The minimum direct gaps of crystals that contain gallium

For this part of the work we calculated the minimum direct gaps of 9 crystals that contain gallium, using GLLB-SC as implemented in GPAW 26.7.0, and the results are collected in the table below. The structures used here were relaxed beforehand with LDA. We list the mean atomic mass only for reference, since it follows from the chemical formula and not from the calculations.

| crystal | minimum direct gap (eV) | mean atomic mass (u) |
|---|---|---|
| MgGa2O4 (spinel) | 6.389 | 33 |
| GaBP2 (R3m) | 1.742 | 36 |
| GaSb (zinc blende) | 0.591 | 96 |
| GaAlP2 (P3m1) | 2.776 | 40 |
| Sc3GaIn2N6 (C2/m) | 1.733 | 43 |
| GaAlAs2 (Pmc2_1) | 1.945 | 62 |
| Al3GaSb4 (P-4m2) | 1.558 | 80 |
| AgGaS2 (I-42d) | 2.172 | 60 |
| GaBSbP (P3m1) | 1.331 | 58 |

The table suggests that a larger minimum direct gap goes, more often than not, with a lower mean atomic mass. This tendency does not hold everywhere. GaAlAs2 has a larger minimum direct gap than Sc3GaIn2N6 (1.945 eV against 1.733 eV), yet its mean atomic mass of 62 u is higher than the 43 u of Sc3GaIn2N6. If we group together the 3 crystals that contain antimony, their mean minimum direct gap comes to 1.160 eV, while the other crystals average 2.793 eV. Of all the entries, MgGa2O4 shows the largest minimum direct gap, namely 6.389 eV, and GaSb the smallest, namely 0.591 eV.